### Transverse speed of sound, bulk modulus and longitudinal speed of sound of elemental crystals

Here we list 13 elemental crystals together with their transverse speed of sound, bulk modulus and longitudinal speed of sound. The values are results of PBE calculations that we run in SIESTA 5.4.2.

| crystal | transverse speed of sound (km/s) | bulk modulus (GPa) | longitudinal speed of sound (km/s) |
|---|---|---|---|
| Cd (fcc) | 0.851 | 48.5 | 2.61 |
| Au (Cmcm) | 1.279 | 141.3 | 3.18 |
| Au (hcp) | 1.290 | 142.2 | 3.19 |
| Ba (bcc) | 1.939 | 19.1 | 3.12 |
| Ir (hcp) | 2.502 | 346.6 | 4.91 |
| Ti (fcc) | 2.615 | 107.8 | 5.72 |
| Mg (C2/m) | 3.435 | 37.3 | 6.07 |
| Li (hcp) | 3.453 | 14.6 | 6.39 |
| Ru (hcp) | 4.001 | 316.5 | 6.88 |
| Cr (bcc) | 4.126 | 265.9 | 7.64 |
| Be (fcc) | 8.046 | 134.1 | 12.50 |
| Be (hcp) | 9.369 | 138.5 | 13.82 |
| C (diamond) | 12.143 | 422.2 | 17.87 |

C shows the highest longitudinal speed of sound in the table, at 17.87 km/s, while Cd has the lowest, at 2.61 km/s. The table shows a tendency for longitudinal speed of sound and transverse speed of sound to rise together. One departure is seen for Au (Cmcm), whose longitudinal speed of sound of 3.18 km/s is higher than the 3.12 km/s of Ba, while its transverse speed of sound of 1.279 km/s is lower than the 1.939 km/s of Ba.